PBE+U calculations in VASP supplied the formation energy and maximum atomic spin moment of the 15 crystals that contain magnesium in the following table. Only the mean atomic mass is not a computed value. It is given by the formula of each crystal.

```
crystal       structure  mean atomic mass (u)  formation energy (eV/atom)  max. spin moment of an atom (μB)
Sr3MgV2O9         P-3m1                    36                      -2.954                              0.00
Na2MgVF7           Imma                    23                      -3.356                              1.90
Ca2MgCr2O7       Cmc2_1                    27                      -2.624                              2.13
MgCoSiO4           Pnma                    25                      -2.673                              2.75
Rb4MgCo3F12       Im-3m                    39                      -2.846                              2.79
CaMgCoF6          P-31c                    26                      -3.486                              2.79
MgNb2Cr2O9       Cmc2_1                    33                      -2.706                              2.96
MgMnO3              R-3                    25                      -2.383                              3.13
MgCoAg2F7          Ima2                    39                      -2.321                              3.20
Mg3MnCr8O16          Cm                    29                      -2.557                              4.56
Mg4MnNi3O8         R-3m                    29                      -2.241                              4.58
MgMnO2         I4_1/amd                    28                      -2.509                              4.59
Mg2Mn2OF6         Fd-3m                    26                      -3.222                              4.68
Gd2Mg9Zn8Os4      I-42m                    79                       0.032                              6.97
GdMg2Ag9       P6_3/mmc                    98                      -0.107                              6.98
```

Sorting the table by maximum atomic spin moment shows the formation energy increasing for the most part. An exception is Mg2Mn2OF6: its maximum atomic spin moment is larger than that of Ca2MgCr2O7 (4.68 μB against 2.13 μB), yet its formation energy is lower (-3.222 eV/atom against -2.624 eV/atom). No crystal in the table exceeds GdMg2Ag9 in maximum atomic spin moment (6.98 μB), and none falls below Sr3MgV2O9 (0.00 μB).